Crystals of three elements: mean nearest-neighbour distance and density

The values below are calculated, not measured. They give the mean nearest-neighbour distance and density of 20 crystals of three elements, from r2SCAN runs in VASP 6.6.1. Unlike the other columns, the mean atomic mass follows directly from the formula.

| crystal | structure | mean nearest-neighbour distance (Å) | mean atomic mass (u) | density (g/cm³) |
|---|---|---|---|---|
| AlB4N5 | R3m | 1.57 | 14.0 | 3.44 |
| BeSiN2 | Pmn2_1 | 1.71 | 16.3 | 3.18 |
| SnSiO3 | R3m | 1.87 | 39.0 | 6.37 |
| Si4GeC3 | P-4m2 | 1.96 | 27.6 | 3.70 |
| MgCr2O4 | I4_1/amd | 1.97 | 27.5 | 4.41 |
| Zr4H3F | I-42m | 2.05 | 48.4 | 5.79 |
| LaSc3O6 | Imm2 | 2.09 | 37.0 | 4.88 |
| MgHgF3 | cubic perovskite | 2.16 | 56.4 | 7.37 |
| GeSn3C2 | Cm | 2.28 | 75.5 | 6.35 |
| Ti2CdC | P6_3/mmc | 2.35 | 55.0 | 6.11 |
| TaVP2 | C2 | 2.42 | 73.5 | 8.35 |
| FeCo2Si | Heusler | 2.42 | 50.4 | 7.63 |
| Zr3HfS8 | P-43m | 2.53 | 59.1 | 4.77 |
| Cd3Se2S | I-4m2 | 2.61 | 87.9 | 5.27 |
| Hg4Se3S | P3m1 | 2.64 | 133.9 | 7.72 |
| Hg2TeS | P-4m2 | 2.67 | 140.2 | 7.59 |
| La2Ga8Co | P4/mmm | 2.81 | 81.3 | 6.85 |
| CuAg3Br4 | Pm-3m | 2.85 | 88.3 | 6.35 |
| LuCdGe | P6_3mc | 2.85 | 120.0 | 9.45 |
| Cd5Te2Se3 | R-3m | 2.90 | 105.4 | 6.97 |

The density and the mean atomic mass tend to rise together. A higher density usually comes with a higher mean atomic mass. Cd3Se2S and FeCo2Si are a counterexample. With 7.63 g/cm³ against 5.27 g/cm³, FeCo2Si has the higher density. But its mean atomic mass is lower: 50.4 u, against 87.9 u for Cd3Se2S. The atoms of Cd3Se2S are heavier, yet Cd3Se2S is less dense than FeCo2Si. The reason is that they take up more room. The volume per atom is 27.71 Å³ for Cd3Se2S and 10.98 Å³ for FeCo2Si. Density is mean atomic mass divided by volume per atom, so the larger volume outweighs the higher mass. Split the table in two. The 3 crystals that contain mercury have a mean density of 7.56 g/cm³. The remaining ones average 5.87 g/cm³.